You'll find 8 crystals of space group Pmn2_1 that contain boron listed below together with their mean nearest-neighbour distance and lattice parameter b, each calculated with r2SCAN using the unnamed code.

| crystal | mean nearest-neighbour distance (Å) | b (Å) |
|---|---|---|
| B2PN | 1.68 | 5.066 |
| FeNiB2 | 1.95 | 5.132 |
| FeCoB2 | 1.96 | 5.343 |
| HfVB2 | 2.08 | 6.110 |
| HfTiB2 | 2.13 | 6.312 |
| ScNbB2 | 2.15 | 6.476 |
| HfNbB2 | 2.15 | 6.357 |
| AlBAs2 | 2.17 | 7.507 |

Of all the crystals here, AlBAs2 has the largest lattice parameter b (7.507 Å) and B2PN the smallest (5.066 Å). If you compare two crystals, the one with the larger mean nearest-neighbour distance usually has the larger lattice parameter b as well.